The band gap, density and volume per atom given here for 18 crystals of space group P-4m2 were obtained by calculation, using revTPSS as implemented in VASP. The mean atomic mass needs no calculation. It is given by the formula of each crystal.

| crystal | band gap (eV) | density (g/cm³) | volume per atom (Å³) | mean atomic mass (u) |
|---|---|---|---|---|
| Hg2TeSe | 0.0 | 7.70 | 32.763 | 151.94 |
| GeSn2Pb4C | 0.0 | 7.56 | 31.608 | 143.86 |
| Zn3Ni3Au2 | 0.0 | 12.42 | 12.804 | 95.77 |
| CdSnAs2 | 0.0 | 5.56 | 28.428 | 95.24 |
| InAuP2 | 0.0 | 7.10 | 21.842 | 93.43 |
| GaInAs2 | 0.0 | 5.41 | 25.650 | 83.60 |
| Nb2Fe2SbAs | 0.5 | 8.47 | 16.157 | 82.36 |
| LuNbO4 | 1.5 | 8.45 | 10.876 | 55.31 |
| Al2SbP | 0.6 | 3.47 | 24.698 | 51.67 |
| LaNbO4 | 1.4 | 6.50 | 12.604 | 49.30 |
| HfTiO4 | 2.4 | 7.72 | 10.409 | 48.39 |
| AlBAs2 | 0.7 | 4.29 | 18.145 | 46.91 |
| TaAlO4 | 3.1 | 7.62 | 9.878 | 45.32 |
| InAlN2 | 1.0 | 5.45 | 12.932 | 42.45 |
| InBN2 | 0.6 | 6.34 | 10.061 | 38.41 |
| ZrTiO4 | 2.5 | 5.30 | 10.600 | 33.85 |
| ScNbO4 | 1.9 | 5.24 | 10.651 | 33.64 |
| ScAlN2 | 2.0 | 3.31 | 12.539 | 24.99 |

In most cases, a crystal whose band gap is larger has a volume per atom that is smaller, although there are exceptions. Not every pair follows the trend. Al2SbP, whose band gap is larger than that of Zn3Ni3Au2 (0.6 eV versus 0.0 eV), has a volume per atom of 24.698 Å³, which is larger than the 12.804 Å³ found for Zn3Ni3Au2.

Another case is ScAlN2, whose band gap of 2.0 eV is larger than the 0.6 eV of InBN2, while its volume per atom, 12.539 Å³, is larger than the 10.061 Å³ of InBN2. Among the crystals, 6 contain oxygen. Their mean volume per atom is 10.836 Å³, compared with 20.636 Å³ for the others.